This table covers 9 crystals that contain tellurium. It gives their minimum direct gaps, calculated with PBEsol. The program was GPAW 26.7.0. The geometries come from an earlier relaxation with PBE. Mean atomic mass comes from the chemical formula alone, not from the calculations.

| crystal | minimum direct gap (eV) | mean atomic mass (u) |
|---|---|---|
| KNaTe2H2 (Pm) | 2.1 | 53.22 |
| Ba2MgTeO6 (Fm-3m) | 1.5 | 52.26 |
| LuTlTe2 (R-3m) | 1.4 | 158.64 |
| Pb3TeS2 (P-3m1) | 0.5 | 135.55 |
| BiSbTe3 (Cc) | 0.4 | 142.71 |
| KFeTe2 (C2/c) | 0.4 | 87.54 |
| GaTlTeS (Pm) | 0.4 | 108.44 |
| Cd2TeS (P-4m2) | 0.3 | 96.12 |
| Ge2SnTe3 (C2/m) | 0.3 | 107.80 |

No consistent relation between the mean atomic mass and the minimum direct gap appears in this set. Of the crystals listed, 3 contain sulfur. Mean minimum direct gap: 0.4 eV. Mean for the remainder: 1.0 eV.

These calculations do not show whether all of these crystals can be made. Some exist only on paper.